# Results for point defects in crystals that contain sulfur: calculated distance to the site's neighbours and change in volume per atom

Listed below are the distance to the site's neighbours and change in volume per atom of 16 point defects in crystals that contain sulfur, as obtained from calculations at the PET-OMat-S level with UPET.

| crystal | crystal structure | defect | mean distance to neighbours (Å) | change in volume (%) |
|---|---|---|---|---|
| Sn2SeS3 | Imm2 | 12.5% Al | 2.5019 | -2.15 |
| Rh3Bi2S2 | C2/m | 25% Sn | 2.8606 | -1.23 |
| Rb2TeS | P3 | Br-doped, cell of 36 atoms | 3.3887 | -1.13 |
| InS | Pnnm | 6.25% As | 2.6332 | -0.95 |
| Ti2CuS4 | spinel | Fe-doped, cell of 28 atoms | 2.2365 | 0.12 |
| Zn3CdSO3 | Pm | Ag-doped, +1.5% biaxial strain in the (001) plane, cell of 32 atoms | 2.3884 | 0.18 |
| NiS | NiAs type | 16.7% P, −1.5% biaxial strain in the (0001) plane | 2.2457 | 0.40 |
| BeS | zinc blende | 3.7% Br | 2.3468 | 0.70 |
| Cu2ZnSnS4 | I-4 | Pd-doped, cell of 32 atoms | 2.4019 | 0.91 |
| CdZnS2 | R3m | Au-doped, cell of 28 atoms | 2.5446 | 0.92 |
| IrSbS | Pmn2_1 | Cl-doped, cell of 24 atoms | 2.6401 | 1.41 |
| Be4Se3S | P-43m | As-doped, cell of 32 atoms | 2.2050 | 1.47 |
| Al2S3 | Cc | I-doped, cell of 30 atoms | 2.6252 | 1.88 |
| Li4SeS | R-3m | 25% As | 2.5865 | 3.01 |
| ZrWS2 | Pmm2 | 25% Se | 2.6023 | 3.40 |
| CuS2 | Pa-3 | 12.5% Te | 2.4138 | 6.75 |

With a change in volume per atom of 6.75 %, CuS2 with 12.5% Te stands at the top of the set. Sn2SeS3 with 12.5% Al stands at the bottom, with -2.15 %. The data do not indicate a systematic dependence of the distance to the site's neighbours on the change in volume per atom. Crystals that contain copper, 3 in number, show a mean change in volume per atom of 2.59 %, while the others show 0.61 %.